The table reports band gap and volume per atom for 11 crystals of space group Cmc2_1. These values were not measured but calculated, with r2SCAN+D3(BJ)-ATM in the unnamed code. The mean atomic mass is not a result of the calculations but follows directly from the chemical formula.

| crystal | band gap (eV) | volume per atom (Å³) | mean atomic mass (u) |
|---|---|---|---|
| GaInTe3 | 0.84 | 32.4 | 113.5 |
| Sr2ZnAsP | 0.95 | 25.8 | 69.3 |
| GaInS3 | 2.29 | 22.4 | 56.1 |
| GaInO3 | 2.25 | 12.4 | 46.5 |
| BaZnF4 | 5.45 | 14.7 | 46.5 |
| Al3As2P | 2.17 | 21.8 | 43.6 |
| Al3AsP2 | 2.23 | 21.1 | 36.3 |
| NaGe2N3 | 3.15 | 12.1 | 35.0 |
| K2S3 | 1.59 | 26.5 | 34.9 |
| MgZrTiO5 | 3.75 | 12.3 | 30.4 |
| HC2N3 | 4.96 | 5.7 | 11.2 |

The largest volume per atom in the table is found for GaInTe3 (32.4 Å³), and the smallest volume per atom for HC2N3 (5.7 Å³). In most cases, the band gap is smaller where the volume per atom is larger. Counter to the trend, BaZnF4 shows a band gap of 5.45 eV, which is larger than the 3.15 eV found for NaGe2N3, even though BaZnF4 has the larger volume per atom (14.7 Å³ against 12.1 Å³).